Overview of volumes per atom in crystals of two elements

The table lists the volumes per atom of 8 crystals of two elements, calculated with PBEsol in VASP. Unlike the other columns, the mean atomic mass follows from the formula alone.

```
crystal,volume per atom (Å³),mean atomic mass (u)
ScB2 (fluorite),12.71,22
GaAs (WC type),19.54,72
InP4 (P1),19.70,48
PtSb (rock salt),20.44,158
SbP (zinc blende),29.92,76
HgSb (zinc blende),32.81,161
PbTe (NiAs type),33.92,167
Rb3Tl (Fm-3m),53.24,115
```

Ranked by volume per atom, the crystals largely follow the same ranking in mean atomic mass, but the match is not exact. Compare Rb3Tl and HgSb: the volume per atom is 53.24 Å³ for Rb3Tl and 32.81 Å³ for HgSb, so Rb3Tl has the larger volume per atom. Its mean atomic mass is nevertheless lower, at 115 u against 161 u. The volume per atom ranges from 12.71 Å³ for ScB2 to 53.24 Å³ for Rb3Tl.